# Calculated values of formation energy, volume per atom and density for crystals that contain titanium

The following table holds the formation energy, volume per atom and density of 13 crystals that contain titanium. Each value was obtained from a PBEsol calculation in VASP 6.6.1.

```
crystal              formation energy (eV/atom)  volume per atom (Å³)  density (g/cm³)
TiGe3 (I4/mmm)                           -0.130                 16.52            6.680
TiAl8Pt3 (C222)                          -0.501                 16.48            7.129
Ti3Ta2CuPt4 (P4mm)                       -0.646                 15.10           14.842
Ti2NiPtSi2 (P2_1/m)                      -0.991                 13.68            8.206
Ti5V3Cr16 (P-43m)                        -0.066                 12.63            6.703
BaCaTiSnO6 (I-4)                         -2.770                 12.58            5.806
K2TiWO6 (P4/mmm)                         -2.456                 12.05            5.595
Ca3Ti2SnO9 (Cmmm)                        -2.871                 11.95            4.435
Gd2TiAlO6 (P4/mmm)                       -3.262                 10.87            7.414
ZrTiTaN3 (P3m1)                          -1.664                 10.53            9.518
ZrHfTi2Nb2N6 (P3m1)                      -1.705                 10.46            8.404
HfTiGe2O8 (I-4)                          -2.550                  9.80            7.052
ZrTi2O6 (Immm)                           -3.089                  9.71            5.376
```

Of all crystals in the table, Ti5V3Cr16 has the highest formation energy, at -0.066 eV/atom. The lowest formation energy belongs to Gd2TiAlO6, at -3.262 eV/atom. Crystals with a larger volume per atom tend to have a higher formation energy as well. Compare BaCaTiSnO6 with ZrTiTaN3. The volume per atom is 12.58 Å³ for BaCaTiSnO6 and 10.53 Å³ for ZrTiTaN3. The formation energy, however, is -2.770 eV/atom for BaCaTiSnO6 and -1.664 eV/atom for ZrTiTaN3, so it is lower for BaCaTiSnO6. The tendency also fails for Ca3Ti2SnO9 and ZrHfTi2Nb2N6. The volume per atom is larger for Ca3Ti2SnO9 (11.95 Å³) than for ZrHfTi2Nb2N6 (10.46 Å³). The formation energy, by contrast, is lower for Ca3Ti2SnO9 (-2.871 eV/atom) than for ZrHfTi2Nb2N6 (-1.705 eV/atom). Ti5V3Cr16 and BaCaTiSnO6 match closely in volume per atom, at 12.63 Å³ and 12.58 Å³ respectively. Their formation energies, -0.066 eV/atom and -2.770 eV/atom, do not.